We consider 13 crystals of space group P31m. Their density and volume per atom were calculated with UPET at the PET-MAD-S 1.6 level and are listed below. The column with the mean atomic mass requires no calculation, since it is determined by the formula alone.

```
crystal        mean atomic mass (u)  density (g/cm³)  volume per atom (Å³)
Al9GaIn2N12                   29.60             4.34                11.314
Sc3Al3Ga5BN12                 30.97             4.54                11.325
Al3Ga2InAs6                   65.40             4.57                23.739
Al3Ga2InN6                    34.94             5.04                11.510
Zn6Te3SeS2                    76.51             5.19                24.495
Ga5InAs6                      76.08             5.32                23.726
Zn5CdTe3Se3                   88.25             5.51                26.576
ZnCd5Te6                     116.09             5.67                33.989
Zn3Hg3TeSe5                  110.03             6.76                27.036
GaIn5N6                       60.66             6.82                14.774
TiMoC                         51.94             6.82                12.649
Ta2NbV3N6                     57.64             8.14                11.752
Pt6Si2Ge                     144.36            15.80                15.173
```

In general, a higher mean atomic mass goes together with a larger volume per atom. Pt6Si2Ge and Zn6Te3SeS2 form an exception: with mean atomic mass values of 144.36 u and 76.51 u, the volume per atom of Pt6Si2Ge (15.173 Å³) is smaller than that of Zn6Te3SeS2 (24.495 Å³). The 4 crystals that contain tellurium have a mean volume per atom of 28.024 Å³, while the others have one of 15.107 Å³.